## Electron affinity and minimum direct gap across films that contain nitrogen

This section reports the electron affinity and minimum direct gap of 6 films that contain nitrogen. The values were computed at the WC level using SIESTA. The crystal structures had been relaxed with LDA before these calculations.

\begin{tabular}{lrrrr}
\hline
crystal & crystal structure & film & electron affinity (eV) & minimum direct gap (eV) \\
\hline
MgGeN2(100) & Pna2\_1 & 8.2 Å & 3.200 & 1.47 \\
Al2Ga3N5(110) & – & 8 Å, Al at the surface & 3.605 & 2.08 \\
Li2TaNbN4(010) & C2/m & 7.6 Å & 3.644 & 0.47 \\
ScInN2(010) & C2/m & 6.4 Å & 3.792 & 0.34 \\
GaN(110) & – & 8 Å, Ga at the surface & 3.952 & 1.81 \\
Ga3B2N5(110) & – & 8 Å, B at the surface & 4.690 & 1.64 \\
\hline
\end{tabular}

No clear trend connects the electron affinity with the minimum direct gap here. A mean electron affinity of 4.082 eV is found for the 3 crystals that contain gallium. The rest of the table gives a mean of 3.545 eV.